We consider 6 films that contain gallium. Their ionisation energy and electron affinity, given in the table, are results of PBE calculations carried out in GPAW 26.7.0. The crystal structures used here had previously been relaxed with PBEsol.

```
crystal            crystal structure                     film  ionisation energy (eV)  electron affinity (eV)
Ga2O3(10-11)                    R-3c                    8.3 Å                    7.35                     5.3
GaInS3(10-10)                    R32                    7.4 Å                    6.27                     4.8
Ga2InAs2P(100)                 I-4m2                    6.1 Å                    4.88                     4.8
Al2Ga4Sb3As3(010)                 Cm                    6.3 Å                    4.69                     4.6
Al4GaAs5(100)                    I-4                    4.5 Å                    4.51                     4.4
Ga3Bi2Sb(110)                      –  13 Å, Sb at the surface                    4.11                     4.1
```

A higher ionisation energy is generally accompanied by a larger electron affinity in this table. The ionisation energy is highest for Ga2O3(10-11), which reaches 7.35 eV, and lowest for Ga3Bi2Sb(110), which has 4.11 eV.